This section reports calculated lattice parameter c and minimum direct gap for 7 crystals of space group I-42d. All values come from PBE+D3 calculations carried out in CP2K.

| crystal | c (Å) | minimum direct gap (eV) |
|---|---|---|
| GaAgTe2 | 12.204 | 0.27 |
| SnTe2 | 11.976 | 0.56 |
| AgGaS2 | 10.462 | 0.99 |
| MgSiP2 | 10.169 | 1.43 |
| KInSe2 | 8.844 | 1.22 |
| MgSiN2 | 7.990 | 3.88 |
| SnO2 | 7.886 | 2.48 |

On balance, a larger lattice parameter c goes with a smaller minimum direct gap in this set. An exception is MgSiP2 compared with KInSe2: although the lattice parameter c of MgSiP2 is larger (10.169 Å against 8.844 Å), its minimum direct gap is larger (1.43 eV against 1.22 eV). At 3.88 eV, the minimum direct gap of MgSiN2 exceeds that of every other entry, and at 0.27 eV, the minimum direct gap of GaAgTe2 is below all the rest.